Volume per atom, band gap and density for a set of crystals of space group P4/mmm

Calculations with r2SCAN+D4 in the unnamed code were performed for 8 crystals of space group P4/mmm, and the resulting volume per atom, band gap and density are collected in the table below.

```
crystal	volume per atom (Å³)	band gap (eV)	density (g/cm³)
Th2AsP	23.19	0.00	10.20
Ba2LuCu3O6	14.40	0.00	7.08
Mg2TeSe	23.24	1.32	4.56
MgZnO2	9.44	2.38	5.35
Mg3ZnO4	9.34	3.42	4.50
SrCaO2	15.49	3.85	4.28
NaLiH2	11.11	4.32	1.19
CaCdF4	13.15	5.00	4.81
```

For Mg2TeSe and Mg3ZnO4, the density is almost equal (4.56 g/cm³ and 4.50 g/cm³), while the band gap is clearly not (1.32 eV and 3.42 eV). Crystals with a higher density mostly have a smaller band gap. CaCdF4 and Mg3ZnO4 run against this tendency. Although CaCdF4 has the higher density (4.81 g/cm³, compared with 4.50 g/cm³ for Mg3ZnO4), its band gap of 5.00 eV is larger than the 3.42 eV of Mg3ZnO4.